For 18 crystals that contain selenium I calculated the maximum atomic spin moments with HSE06, using the unnamed plane-wave code, and collected the results in the table below. Before these calculations, the structures had been relaxed with a different method, PBEsol. Unlike the other columns, the mean atomic mass is simply worked out from the formula.

```json
[
  {"crystal": "GaMo4Se8 (F-43m)", "mean atomic mass (u)": 83, "max. spin moment of an atom (μB)": 0.195},
  {"crystal": "CuSeO4 (Cmcm)", "mean atomic mass (u)": 34, "max. spin moment of an atom (μB)": 0.802},
  {"crystal": "CeYAg2Se4 (C2/m)", "mean atomic mass (u)": 95, "max. spin moment of an atom (μB)": 0.992},
  {"crystal": "ZrVSe4 (Pc)", "mean atomic mass (u)": 76, "max. spin moment of an atom (μB)": 1.614},
  {"crystal": "TiNb2VSe8 (Cm)", "mean atomic mass (u)": 76, "max. spin moment of an atom (μB)": 1.723},
  {"crystal": "NbVSe4 (P2_1/c)", "mean atomic mass (u)": 77, "max. spin moment of an atom (μB)": 1.815},
  {"crystal": "NaVSe2 (R-3m)", "mean atomic mass (u)": 58, "max. spin moment of an atom (μB)": 1.843},
  {"crystal": "VSe (NiAs type)", "mean atomic mass (u)": 65, "max. spin moment of an atom (μB)": 2.469},
  {"crystal": "Ba2CoCu2SeSO2 (Cmmm)", "mean atomic mass (u)": 67, "max. spin moment of an atom (μB)": 2.626},
  {"crystal": "Ba2CoAg2Se2O2 (I4/mmm)", "mean atomic mass (u)": 82, "max. spin moment of an atom (μB)": 2.661},
  {"crystal": "SrMnSeO6 (P312)", "mean atomic mass (u)": 35, "max. spin moment of an atom (μB)": 2.715},
  {"crystal": "CsErSe4 (P4/nbm)", "mean atomic mass (u)": 103, "max. spin moment of an atom (μB)": 2.999},
  {"crystal": "Ba2TiMnSe6 (P-3m1)", "mean atomic mass (u)": 85, "max. spin moment of an atom (μB)": 3.510},
  {"crystal": "MnSeO4 (Cmcm)", "mean atomic mass (u)": 33, "max. spin moment of an atom (μB)": 4.156},
  {"crystal": "MnSe (Cmc2_1)", "mean atomic mass (u)": 67, "max. spin moment of an atom (μB)": 4.268},
  {"crystal": "MnCdTeSe (Cm)", "mean atomic mass (u)": 93, "max. spin moment of an atom (μB)": 4.287},
  {"crystal": "Mn2TeSe (P-6m2)", "mean atomic mass (u)": 79, "max. spin moment of an atom (μB)": 4.291},
  {"crystal": "MnCdSeS (R3m)", "mean atomic mass (u)": 70, "max. spin moment of an atom (μB)": 4.434}
]
```

Of all the entries, GaMo4Se8 has the smallest maximum atomic spin moment (0.195 μB), while MnCdSeS has the largest (4.434 μB). If you compare the mean atomic mass column with the maximum atomic spin moment column, there is no clear pattern between them in this set. With a mean atomic mass of 83 u for GaMo4Se8 and 82 u for Ba2CoAg2Se2O2, the two are close in that respect, yet the maximum atomic spin moment is quite different (0.195 μB versus 2.661 μB).